We calculate the band gaps of 13 crystals that contain germanium with BLYP in Quantum ESPRESSO and collect the values in the table below. A relaxation with PBEsol provides the crystal structures used here. We obtain the mean atomic mass from the formula, not from the calculations.

| crystal | structure | mean atomic mass (u) | band gap (eV) |
|---|---|---|---|
| FeGe | P2_13 | 64.24 | 0.000 |
| Ba3CdSiGe4 | Cm | 93.67 | 0.000 |
| Ni2SiGe | Pmc2_1 | 54.53 | 0.000 |
| SiGe3Sn2N8 | Cm | 42.53 | 1.183 |
| TiGeSn2O8 | P-1 | 40.49 | 1.889 |
| Ni4SiGe | Pmn2_1 | 55.91 | 0.000 |
| Mn2Al2SiGe | P4mm | 44.09 | 0.000 |
| SiGeN2O | Cc | 28.95 | 3.898 |
| Si3Ge3N8 | R3 | 29.59 | 3.164 |
| Ge3SnSe4 | Cm | 81.56 | 0.192 |
| Hf2SiGe3N8 | Cm | 51.07 | 1.274 |
| Si2GeO6 | C2 | 24.98 | 4.825 |
| Ge3SnTe4 | Cm | 105.88 | 0.304 |

The band gap and the mean atomic mass largely move in opposite directions. Ge3SnTe4 and Ni2SiGe go against this tendency: Ge3SnTe4 has the larger band gap (0.304 eV against 0.000 eV), yet its mean atomic mass is higher (105.88 u against 54.53 u). Of the crystals, 3 contain oxygen. Their mean band gap is 3.537 eV, compared with 0.612 eV for the rest.

BLYP usually gives band gaps smaller than the measured values.